Maximum zone-centre phonon frequency without LO shift, transverse speed of sound and longitudinal speed of sound of crystals that contain copper: calculated values

The table below lists the maximum zone-centre phonon frequency without LO shift, transverse speed of sound and longitudinal speed of sound of 11 crystals that contain copper. All values were calculated with LDA in the unnamed code.

| crystal | max. phonon at Γ, no LO shift (cm⁻¹) | transverse speed of sound (km/s) | longitudinal speed of sound (km/s) |
|---|---|---|---|
| NiCuPdSb (Pmmm) | 225 | 2.1 | 4.79 |
| LiNiCu2 (P4/mmm) | 472 | 2.6 | 5.29 |
| CuGeAs (half-Heusler) | 157 | 2.0 | 4.48 |
| NiCu2Hg (P4/mmm) | 233 | 2.2 | 4.55 |
| TaCu (WC type) | 221 | 2.0 | 4.31 |
| V4FeCuO12 (P-1) | 967 | 2.6 | 4.37 |
| NaTaNbCuO6 (R3) | 889 | 2.9 | 6.35 |
| Cu3Au4PdSn4 (C2/m) | 202 | 1.7 | 3.73 |
| Al2CoCu (Cmmm) | 425 | 3.8 | 6.81 |
| Ga3InCu4O8 (C2/m) | 764 | 3.0 | 6.15 |
| InNiCuPd (Pmmm) | 242 | 2.6 | 5.09 |

The highest maximum zone-centre phonon frequency without LO shift in the table belongs to V4FeCuO12, with 967 cm⁻¹. The lowest maximum zone-centre phonon frequency without LO shift is that of CuGeAs, with 157 cm⁻¹. Crystals with a higher transverse speed of sound generally have a higher maximum zone-centre phonon frequency without LO shift as well, although the relation is not strict. A counterexample is provided by Al2CoCu and V4FeCuO12. With a transverse speed of sound of 3.8 km/s, Al2CoCu exceeds the 2.6 km/s of V4FeCuO12 in this respect, yet its maximum zone-centre phonon frequency without LO shift is lower: 425 cm⁻¹, as opposed to 967 cm⁻¹ for V4FeCuO12. Taken as a group, the 3 crystals that contain oxygen reach a mean maximum zone-centre phonon frequency without LO shift of 873 cm⁻¹. The mean for the rest of the table is 272 cm⁻¹.